**Computed mean nearest-neighbour distance and lattice parameter c in crystals of space group I-42m that contain phosphorus**

This table summarizes calculated values of mean nearest-neighbour distance and lattice parameter c for 9 crystals of space group I-42m that contain phosphorus. Each value comes from LDA, as implemented in GPAW.

```
crystal   mean nearest-neighbour distance (Å)  c (Å)
In4BiP3                                2.5648  11.99
In4AsP3                                2.5300  11.74
AlIn3P4                                2.4187  11.43
Ga4As3P                                2.3919  11.16
Al3InP4                                2.3707  11.04
AlGa3P4                                2.3511  10.87
NiSi3P4                                2.1762  10.30
InB3P4                                 2.0329   9.55
NaAg2PS4                               2.2433   9.39
```

On the whole, the mean nearest-neighbour distance is larger where the lattice parameter c is larger, although the trend is not strict. Among the departures from this tendency is NiSi3P4. Its lattice parameter c of 10.30 Å exceeds the 9.39 Å of NaAg2PS4, whereas its mean nearest-neighbour distance (2.1762 Å) is smaller than the 2.2433 Å found for NaAg2PS4. At one end of the range stands In4BiP3, with a lattice parameter c of 11.99 Å, and at the other NaAg2PS4, with 9.39 Å.